For 14 crystals that contain lanthanum, the band gap and formation energy were calculated with PBE. The calculations were run in ABINIT 10.8.3, and the results are collected in the table below. The mean atomic mass requires no calculation of the crystal. It is fixed by the composition.

```
crystal,mean atomic mass (u),band gap (eV),formation energy (eV/atom)
LaYO3 (P3m1),55.2,4.0,-3.420
LaAlO3 (R-3c),42.8,4.0,-3.278
LaAlO3 (I4/mcm),42.8,3.6,-3.278
LaLuAl2O6 (P-3m1),46.4,3.3,-3.095
LaScAl2O6 (P-3m1),33.4,3.6,-3.069
Ba2LaTaO6 (P4/mmm),69.1,0.0,-2.823
LaNbSi2O8 (I-4m2),34.7,2.3,-2.748
LaGaO3 (P6_3/mmc),51.3,2.6,-2.568
LaCl3 (P6_3/m),61.3,3.7,-2.472
La3GaBr3 (Pm-3m),103.7,0.0,-1.468
LaIr2Si2 (I4/mmm),115.9,0.0,-1.024
LaPd2As2 (I4/mmm),100.3,0.0,-0.903
LaScSb4 (Amm2),111.8,0.0,-0.661
La3Al (P6_3/mmc),110.9,0.0,-0.201
```

The formation energy ranges from -3.420 eV/atom for LaYO3 to -0.201 eV/atom for La3Al. A larger band gap usually goes together with a lower formation energy in this table. The tendency does not hold for LaCl3 and LaLuAl2O6. Of the two, LaCl3 has the larger band gap, at 3.7 eV compared with 3.3 eV. Its formation energy, however, is higher: -2.472 eV/atom compared with -3.095 eV/atom. With PBE, calculated band gaps are usually smaller than the measured values.